This table records the Poisson's ratio and bulk modulus calculated for 17 crystals of space group P4/mmm. Quantum ESPRESSO was used with PBEsol throughout.

```
crystal     Poisson's ratio  bulk modulus (GPa)
SrCa                  0.298                  15
RbKCl2                0.280                  18
Rb2ClF                0.279                  20
BaNa4S2Cl2            0.354                  22
K2ClF                 0.269                  23
Na2ClF                0.247                  32
Mg4GePb               0.218                  45
La2PSe                0.265                  80
SrMgO2                0.230                 112
HfVGe2                0.391                 119
Al2CuIr               0.304                 182
LiNiO2                0.277                 192
FeNi                  0.289                 210
AuPt                  0.413                 230
NbAlRu2               0.287                 240
RuOsSi2               0.308                 295
TiTa3C4               0.218                 326
```

No clear relation between the Poisson's ratio and the bulk modulus was seen in this table. For Na2ClF 0.247, K2ClF 0.269, Rb2ClF 0.279, where only one element moved down its group, the Poisson's ratio increased step by step.